Calculations with the unnamed plane-wave code at the PBEsol level have now been completed for 9 crystals that contain silicon, and the table gives their density and formation energy. The column of mean atomic masses follows from each formula and needs no calculation.

```
crystal       structure  density (g/cm³)  mean atomic mass (u)  formation energy (eV/atom)
ZrNbW2Si4            Pm             9.14                 83.02                      −0.417
CrMo2Si2N5          R3m             7.04                 37.01                      −0.472
VW4Si7Ge3            Cm             9.72                 80.05                      −0.335
Si3As4            Fd-3m             4.63                 54.85                       0.121
ZrHfSi2          P2_1/c             7.97                 81.47                      −0.964
Ni3Pt5Si8Ge8     I4/mmm             8.50                 81.55                      −0.386
MgSiO3             Ibam             2.37                 20.08                      −2.818
Si3Ge6Sn             Cm             4.63                 63.87                       0.037
Ti2CoNiSi2         Amm2             5.89                 44.92                      −0.867
```

In general, the density is higher where the mean atomic mass is higher, with some exceptions. For Si3Ge6Sn and CrMo2Si2N5, things go the other way: Si3Ge6Sn leads in mean atomic mass with 63.87 u against 37.01 u, but its density is lower, at 4.63 g/cm³ compared with 7.04 g/cm³. Despite heavier atoms, Si3Ge6Sn is less dense than CrMo2Si2N5. Each atom of Si3Ge6Sn occupies 22.9 Å³, each of CrMo2Si2N5 only 8.7 Å³, and with density being mean atomic mass over volume per atom, this explains the result.